Calculated effective hole mass, bulk modulus and maximum zone-centre phonon frequency without LO shift of crystals that contain silver

The table below lists the effective hole mass, bulk modulus and maximum zone-centre phonon frequency without LO shift of 8 crystals that contain silver, calculated with PBE in GPAW. Calculations of this kind do not establish whether all of these crystals can be synthesised, and some of them exist only on paper.

| crystal | structure | hole mass (mₑ) | bulk modulus (GPa) | max. phonon at Γ, no LO shift (cm⁻¹) |
|---|---|---|---|---|
| NaAgTe | P4/nmm | 0.18 | 29.1 | 135.7 |
| NaAgBrCl | R3m | 1.25 | 28.0 | 155.9 |
| SrAgSeCl | P4/nmm | 0.66 | 38.4 | 240.8 |
| LiAgBrCl | P4/mmm | 0.57 | 35.0 | 150.8 |
| LiAgCl2 | P4/mmm | 0.66 | 37.7 | 194.8 |
| Cs2CuAgO2 | C2/m | 0.89 | 18.2 | 603.4 |
| CuAgBr2 | R3m | 0.51 | 33.2 | 155.8 |
| Ag4I3Cl | Pm-3m | 0.41 | 36.4 | 106.5 |

Among these crystals, the bulk modulus is highest for SrAgSeCl (38.4 GPa) and lowest for Cs2CuAgO2 (18.2 GPa). Within this table, the bulk modulus and the effective hole mass show no clear relation to each other. Among the 5 crystals that contain chlorine, the bulk modulus averages 35.1 GPa, whereas the remaining crystals average 26.8 GPa.